I ran PW91 calculations in SIESTA for 7 crystals of space group Cm, and the table below gives the band gaps that came out of them. Before these calculations, the structures were relaxed with PBEsol. The mean atomic mass is listed only for reference, since it follows from the formula rather than from the calculations.

```
crystal      mean atomic mass (u)  band gap (eV)
Hf6CoNi3Si6                 92.15          0.000
NiCu4Ag3                    79.56          0.000
TaNbP4                      66.29          0.000
Si3PbC4                     42.44          1.535
ZrGe3O8                     36.43          2.193
Si3SnC4                     31.38          2.029
Si3GeC4                     25.62          2.340
```

- The band gap tends to move opposite to the mean atomic mass, in the sense that crystals whose mean atomic mass is higher mostly have a smaller band gap.
- ZrGe3O8 and Si3SnC4 go against the trend. With a mean atomic mass of 36.43 u, ZrGe3O8 lies above Si3SnC4 at 31.38 u, while its band gap is larger, at 2.193 eV against 2.029 eV.
- If you separate out the 3 crystals that contain carbon, their mean band gap is 1.968 eV, against 0.548 eV for the remaining ones.